Calculated formation energy and lattice parameter a of crystals of space group I-42m

Here we give the formation energy and lattice parameter a of 12 crystals of space group I-42m. The values come from N12 calculations in VASP 6.6.1. Unlike the other columns, the mean atomic mass follows directly from the formula.

| crystal | mean atomic mass (u) | formation energy (eV/atom) | a (Å) |
|---|---|---|---|
| Cu2HgSbS4 | 72.2 | -0.11 | 5.58 |
| CdCu2PbTe4 | 119.6 | -0.12 | 6.28 |
| Cu2AgSbS4 | 60.6 | -0.15 | 5.54 |
| CdCu2SnTe4 | 108.6 | -0.19 | 6.23 |
| TiCdCu2Te4 | 99.7 | -0.23 | 6.12 |
| NaCu2SbS4 | 50.0 | -0.35 | 5.78 |
| LiCu2SbS4 | 48.0 | -0.40 | 5.47 |
| AlCd2AuSe4 | 95.6 | -0.45 | 5.99 |
| AlCd2AgSe4 | 84.4 | -0.52 | 6.03 |
| Mg2InAgSe4 | 73.4 | -0.69 | 6.04 |
| LiAlCd2Se4 | 71.8 | -0.74 | 5.99 |
| Ca2InAgSe4 | 77.3 | -0.95 | 6.35 |

- Ca2InAgSe4 has the largest lattice parameter a in the table, 6.35 Å. LiCu2SbS4 has the smallest, 5.47 Å.
- In most cases, a crystal with a higher mean atomic mass also has a larger lattice parameter a. This is a tendency, not a law.
- Compare TiCdCu2Te4 and Ca2InAgSe4: mean atomic mass 99.7 u and 77.3 u, lattice parameter a 6.12 Å and 6.35 Å. Here the crystal with the higher mean atomic mass has the smaller lattice parameter a, against the trend.
- The lattice parameter a averages 5.59 Å over the 4 crystals that contain sulfur. Over the other crystals it averages 6.13 Å.